The lattice parameter a, elastic constant C13 and longitudinal speed of sound of crystals of space group I-42m from calculation

The lattice parameter a, elastic constant C13 and longitudinal speed of sound reported here for 9 crystals of space group I-42m are calculated values. I obtained them with PBEsol, as implemented in SIESTA, and list them in the table.

```
crystal     a (Å)  C13 (GPa)  longitudinal speed of sound (km/s)
GaCu2BS4    5.000       86.1                                 6.2
GaTlCu2S4   5.509       63.6                                 4.5
InCd2CuS4   5.651       60.0                                 4.5
Li3NbO4     4.524       54.6                                 5.7
Li3VO4      4.439       54.0                                 6.5
Mg2AlAgSe4  6.005       47.6                                 4.2
Mg2GaCuSe4  5.803       47.4                                 4.3
LiMg2AlSe4  5.945       38.3                                 4.4
Mg2AlAgTe4  6.406       36.3                                 3.6
```

On the whole, the longitudinal speed of sound rises with the elastic constant C13: where the elastic constant C13 is higher, the longitudinal speed of sound is mostly higher too. This does not hold for GaTlCu2S4 and Li3VO4. Although GaTlCu2S4 has the higher elastic constant C13 (63.6 GPa against 54.0 GPa), its longitudinal speed of sound (4.5 km/s) is lower than that of Li3VO4 (6.5 km/s).

The 3 crystals that contain sulfur have a mean elastic constant C13 of 69.9 GPa, compared with 46.4 GPa for the remaining ones. Of the crystals in the table, GaCu2BS4 has the highest elastic constant C13, 86.1 GPa, and Mg2AlAgTe4 has the lowest, 36.3 GPa.